Calculated with PBEsol in Quantum ESPRESSO, the density and mean nearest-neighbour distance of 21 crystals that contain vanadium are collected in the table below.

```
crystal              density (g/cm³)  mean nearest-neighbour distance (Å)
CaVCl5 (C2/c)                   2.56                                 2.39
NbV2Pt (Ama2)                  11.07                                 2.50
V5SiB2 (I4/mcm)                 5.79                                 2.17
NbVS4 (P2/m)                    4.37                                 2.34
HfV2WN4 (P3m1)                 11.23                                 2.11
Ta3Nb2VN6 (P321)               10.92                                 2.03
ZrTi2VGe4 (Pmmm)                6.89                                 2.60
HfVWC2 (R3m)                   12.30                                 2.12
VAs2 (P6_222)                   7.37                                 2.71
VMn (WC type)                   7.37                                 2.53
VW3 (Fm-3m)                    16.71                                 2.69
HfNb2V2N5 (R3m)                 9.03                                 2.13
HfVGe2 (P4/mmm)                 8.88                                 2.59
VPd3 (I4/mmm)                  10.94                                 2.70
VCuBr2F (P2/m)                  5.02                                 2.29
Na2SrV4O12 (P4/nbm)             3.16                                 1.81
NbVO4 (Imm2)                    3.28                                 1.86
VMo2N3 (P-6m2)                  8.45                                 2.11
VRuO4 (Cmmm)                    6.05                                 1.90
ScVSi2Ge2 (Amm2)                5.40                                 2.55
NaVS2 (R-3m)                    3.28                                 2.52
```

The density ranges from 2.56 g/cm³ for CaVCl5 to 16.71 g/cm³ for VW3. In this table, the density and the mean nearest-neighbour distance show no clear relation.